**Computed formation energy, mean nearest-neighbour distance, elastic constant C13 and Young's modulus of crystals of space group P-6m2**

Below are 14 crystals of space group P-6m2. Their formation energy, mean nearest-neighbour distance, elastic constant C13 and Young's modulus come from PBE calculations carried out in the unnamed plane-wave code.

| crystal | formation energy (eV/atom) | mean nearest-neighbour distance (Å) | C13 (GPa) | Young's modulus (GPa) |
|---|---|---|---|---|
| TaW2N3 | −0.40 | 2.2084 | 241 | 451.72 |
| LiY6Al | 0.00 | 3.3262 | 22 | 53.20 |
| ZnCdO2 | −1.07 | 2.1477 | 88 | 74.95 |
| Ti4SiGe | −0.60 | 2.6029 | 61 | 197.71 |
| Al4P2S3 | −0.48 | 2.4061 | 39 | 58.77 |
| TaNb2N3 | −1.14 | 2.2328 | 135 | 541.63 |
| Ca2BrCl3 | −2.21 | 2.7000 | 3 | 19.21 |
| Ga2InCuO4 | −1.35 | 1.9975 | 63 | 164.76 |
| Lu2ScAlO6 | −3.34 | 2.0169 | 121 | 199.43 |
| Ru6WMo | −0.06 | 2.6963 | 182 | 428.77 |
| ScGaIn2O6 | −2.08 | 2.0565 | 102 | 169.98 |
| HfVN2 | −1.18 | 2.1469 | 147 | 356.50 |
| TiNb3N4 | −1.20 | 2.2078 | 116 | 468.09 |
| GaInAg2O4 | −1.08 | 2.1018 | 73 | 93.99 |

Comparing any two crystals, the one with the higher elastic constant C13 usually has the higher Young's modulus too. ZnCdO2 and Ti4SiGe go against this tendency: ZnCdO2 has the higher elastic constant C13 (88 GPa against 61 GPa), yet its Young's modulus, 74.95 GPa, is lower than that of Ti4SiGe, 197.71 GPa.

The elastic constant C13 ranges from 3 GPa for Ca2BrCl3 to 241 GPa for TaW2N3. Averaged over the 4 crystals that contain nitrogen, the elastic constant C13 is 160 GPa. For the remaining crystals the mean is 75 GPa.